## Notes on distance to the site's neighbours, change in volume per atom and substitution energy of point defects in crystals that contain scandium

I used MACE 0.3.16 with MACE-MPA-0 to calculate the distance to the site's neighbours, change in volume per atom and substitution energy of the 8 point defects in crystals that contain scandium in this table.

| crystal | crystal structure | defect | mean distance to neighbours (Å) | change in volume (%) | substitution energy (eV) |
|---|---|---|---|---|---|
| Sc2InN3 | Immm | O-doped, +2.4% biaxial strain in the (001) plane, cell of 30 atoms | 2.3636 | 0.345 | −3.038 |
| ScIr2 | cubic Laves | Mg-doped, cell of 24 atoms | 3.0821 | −0.402 | 1.543 |
| ScS | rock salt | Br-doped, cell of 32 atoms | 2.7920 | 1.558 | 2.033 |
| Sc5InSbN5 | P3m1 | Zn-doped, cell of 36 atoms | 2.1340 | 1.697 | 4.340 |
| Sc3InN2 | P6_3/mmc | C-doped, cell of 36 atoms | 2.2743 | 0.644 | 2.363 |
| ScGa2InN4 | Pm | S-doped, cell of 32 atoms | 2.4620 | 3.329 | 0.183 |
| ScGaO3 | R-3 | Zn-doped, cell of 40 atoms | 2.2217 | −0.007 | 6.028 |
| YScAl2N4 | P2/m | Ti-doped, cell of 32 atoms | 2.1698 | −0.862 | 0.772 |

There is no clear tendency linking change in volume per atom and substitution energy among these entries. Averaged over the 4 crystals that contain indium, the change in volume per atom is 1.504 %. For the rest it is 0.072 %.

For these energies the defects are neutral, and atoms are added or removed by exchange with the pure elements.